**Calculated values: maximum atomic spin moment and gap between filled and empty levels of point defects in crystals that contain gallium**

Calculations with r2SCAN in the unnamed code supplied the maximum atomic spin moment and gap between filled and empty levels of the 6 point defects in crystals that contain gallium shown in the table.

| crystal | crystal structure | defect | max. spin moment of an atom (μB) | gap between filled and empty levels (eV) |
|---|---|---|---|---|
| GaInS2 | – | Cd-doped, sheet, cell of 36 atoms | 0.08 | 0.581 |
| GaP | zinc blende | 6.25% Se | 0.31 | 0.396 |
| Al3GaO6 | R3 | Al vacancy (site 3 of 3), cell of 39 atoms | 0.52 | 0.188 |
| Ga4GeO8 | C2/m | Hg-doped, cell of 26 atoms | 0.26 | 0.187 |
| AlGaPN | Pmn2_1 | 25% Mn | 3.41 | 0.000 |
| InGaZnO4 | R3m | W-doped, cell of 28 atoms | 1.65 | 0.000 |

- Where the maximum atomic spin moment is larger, the gap between filled and empty levels is usually smaller.
- GaP with 6.25% Se has a larger maximum atomic spin moment than Hg-doped Ga4GeO8 (0.31 μB against 0.26 μB), yet its gap between filled and empty levels is larger, at 0.396 eV against 0.187 eV.
- Averaged over the 3 crystals that contain oxygen, the gap between filled and empty levels is 0.125 eV, compared with 0.326 eV for the remaining entries.